## Electron affinity, ionisation energy, surface energy and minimum direct gap of films with (110) faces that contain hydrogen

The table below lists the electron affinity, ionisation energy, surface energy and minimum direct gap of 11 films with (110) faces that contain hydrogen, all calculated with PBEsol in Quantum ESPRESSO 7.5.

| crystal | crystal structure | film | electron affinity (eV) | ionisation energy (eV) | surface energy (J/m²) | minimum direct gap (eV) |
|---|---|---|---|---|---|---|
| BaAlAgH6(110) | F-43m | 10.8 Å | 3.827 | 4.4 | 0.34 | 0.700 |
| Na2PtH6(110) | Fm-3m | 10.2 Å | 2.594 | 6.1 | 0.28 | 3.560 |
| CaH2(110) | fluorite | 11.4 Å | 2.341 | 2.9 | 0.64 | 0.533 |
| LaH3(110) | Fm-3m | 11.7 Å | 1.857 | 2.5 | 0.86 | 0.605 |
| Cs2PtH6(110) | Fm-3m | 12.5 Å | 1.466 | 5.2 | 0.17 | 3.771 |
| NaHO(110) | P2_1/m | 9.4 Å | 1.411 | 4.3 | 0.17 | 2.923 |
| KHS(110) | P2_1/m | 9.5 Å | 1.411 | 4.6 | 0.12 | 3.202 |
| Rb4HCl3(110) | P4/mmm | 16.2 Å | 0.941 | 3.9 | 0.10 | 3.166 |
| RbH(110) | rock salt | 4.2 Å | 0.878 | 3.3 | 0.24 | 2.762 |
| Na4H3F(110) | P4/mmm | 11.8 Å | 0.827 | 4.3 | 0.24 | 3.492 |
| KH(110) | rock salt | 11.9 Å | 0.811 | 3.4 | 0.33 | 2.971 |

Cs2PtH6(110) gave the largest minimum direct gap of all the crystals listed (3.771 eV), and CaH2(110) gave the smallest minimum direct gap (0.533 eV). Across the table, the minimum direct gap was generally larger for crystals whose ionisation energy was higher. The tendency did not hold for BaAlAgH6(110) and Rb4HCl3(110). Although the ionisation energy of BaAlAgH6(110) was higher (4.4 eV, compared with 3.9 eV), its minimum direct gap came out smaller (0.700 eV, compared with 3.166 eV). We compared the 3 crystals that contain sodium with the rest: their mean minimum direct gap was 3.325 eV, compared with 2.214 eV for the others.